### Values of Poisson's ratio, Young's modulus and volume per atom for crystals that contain chlorine

Each of the 16 crystals that contain chlorine below is given with its Poisson's ratio, Young's modulus and volume per atom. These were calculated with PBE in Quantum ESPRESSO 7.5.

```
crystal                     Poisson's ratio  Young's modulus (GPa)  volume per atom (Å³)
Cs2Rb2PCl (R-3m)                     0.2737                  10.99                  48.4
CsSrCl3 (Cmcm)                       0.3083                  19.68                  35.6
TlCl (rock salt)                     0.3299                  18.81                  34.6
RbSrCl3 (Cmcm)                       0.3196                  19.52                  33.4
CsRbSnCl6 (F-43m)                    0.2818                  12.18                  32.9
CsCaCl3 (cubic perovskite)           0.2646                  34.02                  32.6
KCl (rock salt)                      0.2640                  23.92                  32.1
Rb2WCl6 (Fm-3m)                      0.2888                  13.74                  29.5
PbCl2 (fluorite)                     0.3645                  30.40                  29.3
SrCl2 (fluorite)                     0.3264                  35.09                  29.1
K2ReCl6 (Fm-3m)                      0.2829                  15.91                  28.3
Na4HCl3 (Pm-3m)                      0.2408                  35.89                  21.9
Na2HCl (R-3m)                        0.2678                  30.39                  19.1
Li2BrCl (P4/mmm)                     0.2401                  44.25                  19.1
Li4AgCl5 (I4/mmm)                    0.3133                  36.28                  18.7
CaCdH2Cl2O2 (P3m1)                   0.3272                  32.66                  16.3
```

At 0.3645, the Poisson's ratio of PbCl2 is the highest here. The Poisson's ratio of Li2BrCl, 0.2401, is the lowest. Sorting these crystals by Poisson's ratio gives no clear order in Young's modulus. Compare TlCl and SrCl2. Their Poisson's ratio is almost equal (0.3299 and 0.3264), but their Young's modulus is not (18.81 GPa and 35.09 GPa).